### Mean nearest-neighbour distance, effective electron mass and effective hole mass in sheets that contain aluminium

The table lists the mean nearest-neighbour distance, effective electron mass and effective hole mass of 13 sheets that contain aluminium, all calculated with PBEsol in GPAW.

| crystal | mean nearest-neighbour distance (Å) | electron mass (mₑ) | hole mass (mₑ) |
|---|---|---|---|
| Al2GaIn3Se6 | 2.54 | 0.19 | 2.85 |
| AlSe | 2.46 | 0.34 | 0.76 |
| AlCuTe2 | 2.65 | 0.20 | 0.38 |
| Al3In3Te2Se4 | 2.53 | 0.24 | 0.26 |
| AlGaIn4Te3Se3 | 2.58 | 0.15 | 0.26 |
| AlGa2In3Te2Se4 | 2.54 | 0.18 | 0.25 |
| AlGaIn2Te2Se2 | 2.57 | 0.18 | 0.23 |
| AlGaTl2Te2Se2 | 2.55 | 0.16 | 0.23 |
| Al2TeSe | 2.52 | 0.43 | 0.22 |
| Al8Te4Se3S | 2.52 | 0.45 | 0.22 |
| Al4Te2SeS | 2.50 | 0.44 | 0.21 |
| Al8Te4SeS3 | 2.50 | 0.45 | 0.21 |
| Al2TeS | 2.49 | 0.47 | 0.21 |

AlCuTe2 has the largest mean nearest-neighbour distance in the table, 2.65 Å, and AlSe has the smallest mean nearest-neighbour distance, 2.46 Å. The mean nearest-neighbour distance and the effective electron mass mostly move in opposite directions in this table.

The tendency fails for Al8Te4Se3S against AlSe: the mean nearest-neighbour distance of Al8Te4Se3S is larger (2.52 Å versus 2.46 Å), and still its effective electron mass is larger (0.45 mₑ versus 0.34 mₑ). Compare also AlCuTe2 and AlGaTl2Te2Se2: the mean nearest-neighbour distance is 2.65 Å for AlCuTe2 and 2.55 Å for AlGaTl2Te2Se2, so AlCuTe2 has the larger mean nearest-neighbour distance. The effective electron mass, however, is larger for AlCuTe2 (0.20 mₑ) than for AlGaTl2Te2Se2 (0.16 mₑ).